Crystals with the Heusler structure that contain lead and their calculated elastic constant C44, density, lattice parameter a and elastic constant C11

For 12 crystals with the Heusler structure that contain lead the table gives elastic constant C44, density, lattice parameter a and elastic constant C11. The numbers were calculated with PET-OMat-S, run in UPET 0.3.1.

```
crystal  C44 (GPa)  density (g/cm³)   a (Å)  C11 (GPa)
FeRu2Pb       77.6           12.162  6.3335     253.08
VCo2Pb        57.7           10.815  6.1352     163.28
VNi2Pb        25.8           10.719  6.1508     127.24
ZnNi2Pb       20.6           10.902  6.1936     125.57
VPd2Pb        44.8           11.124  6.5516     102.98
Li2LaPb       21.4            6.591  7.1321      77.21
CdCu2Pb        6.8            9.939  6.6833      73.14
CoAg2Pb       16.8           10.480  6.7343      63.78
Ac2ZnPb       17.1            9.014  8.1203      46.56
Li2InPb       22.6            6.638  6.9530      39.41
LiSnPb2        8.3            8.107  7.6202      37.83
Li2CdPb       27.0            6.861  6.8602      36.70
```

On the whole, the crystals with a higher elastic constant C11 are also the ones with a higher density. Take Li2LaPb and Ac2ZnPb: the elastic constant C11 is higher for Li2LaPb (77.21 GPa against 46.56 GPa), but the density is lower (6.591 g/cm³ against 9.014 g/cm³).